**Values of maximum atomic spin moment and volume per atom in crystals that contain iron**

This entry gives the calculated maximum atomic spin moment and volume per atom for 11 crystals that contain iron, obtained with PBE in the unnamed plane-wave code.

```
crystal    structure  max. spin moment of an atom (μB)  volume per atom (Å³)
MnFe2Ge      Heusler                              2.54                 11.51
CaFe2Se4      spinel                              1.08                 22.23
MnFeCoNi2         Pc                              3.02                 11.56
FeCoB2          Pmma                              0.93                  7.86
FeCoNi6       P4/mmm                              2.87                 11.02
FeSb3           Im-3                              1.01                 24.20
Fe2SnPbO6     P4/mmm                              2.67                 11.48
MnFe2Co         Imm2                              2.38                 11.40
Fe3Ni5B4          Pm                              2.02                  8.92
Ti2FeCo       P4/mmm                              0.87                 13.10
Fe4Ni           I4/m                              2.60                 11.67
```

Knowing the maximum atomic spin moment of a crystal here says little about its volume per atom. Of all entries, FeSb3 has the largest volume per atom (24.20 Å³) and FeCoB2 the smallest volume per atom (7.86 Å³).